**Calculated band gaps of crystals that contain sulfur**

The band gaps of 8 crystals that contain sulfur have been calculated with r2SCAN+D3(BJ), using GPAW. The results are collected in the following table. The mean atomic mass in the table is not a result of the calculations but follows from the formula.

```
crystal	structure	mean atomic mass (u)	band gap (eV)
TaNbS4	Pm	67	0.0
ReWS4	P-3m1	83	0.0
HfMoS4	Cm	67	0.0
NbSnSe2S2	P3m1	72	0.0
PtSeS	P-3m1	102	0.2
ZrSnS4	C2/m	56	0.3
AlGa4InSe3S3	Cm	63	1.6
SiSeS	Pccm	46	2.2
```

For the 4 entries that contain selenium, the mean band gap comes to 1.0 eV. The other entries give a mean of 0.1 eV. A tendency is seen for the band gap to fall as the mean atomic mass rises: a higher mean atomic mass mostly goes with a smaller band gap. This tendency is not followed by PtSeS and TaNbS4. Although PtSeS has the higher mean atomic mass (102 u, compared with 67 u for TaNbS4), its band gap of 0.2 eV is larger than the 0.0 eV of TaNbS4.